Calculated volume per atom and density for crystals of three elements

Here we look at 11 crystals of three elements. For each one, the table gives the volume per atom and density as calculated with r2SCAN using the unnamed plane-wave code.

\begin{tabular}{lrrr}
\hline
crystal & structure & volume per atom (Å³) & density (g/cm³) \\
\hline
GaCu3N & Pm-3m & 12.21 & 7.460 \\
RbIn2Au4 & I4/mcm & 23.84 & 10.973 \\
Ti2CoW & P4/mmm & 14.64 & 9.600 \\
Zn3CdSe4 & Cm & 24.20 & 5.355 \\
TiV4Si3 & I4/mcm & 13.21 & 5.278 \\
CsCaBr3 & cubic perovskite & 37.20 & 3.684 \\
In2SbAs & Pmm2 & 31.79 & 5.568 \\
B4As3N & P-43m & 11.51 & 5.086 \\
Ni4SiGe3 & P2\_1/m & 12.94 & 7.712 \\
TaNbAl6 & P4/nmm & 15.70 & 5.761 \\
ThLaZn & Ima2 & 27.54 & 8.770 \\
\hline
\end{tabular}

The highest density belongs to RbIn2Au4, at 10.973 g/cm³. At the other end sits CsCaBr3, whose density of 3.684 g/cm³ is the lowest in the table. Within this table, knowing the density of a crystal does not help to predict its volume per atom in any clear way. Density is the mean atomic mass divided by the volume per atom. With the mass in u and the volume in Å³, multiplying by 1.6605 gives the density in g/cm³. Two crystals, Zn3CdSe4 and TiV4Si3, have nearly equal density (5.355 g/cm³, 5.278 g/cm³). Their volume per atom, on the other hand, is clearly different: 24.20 Å³ compared with 13.21 Å³.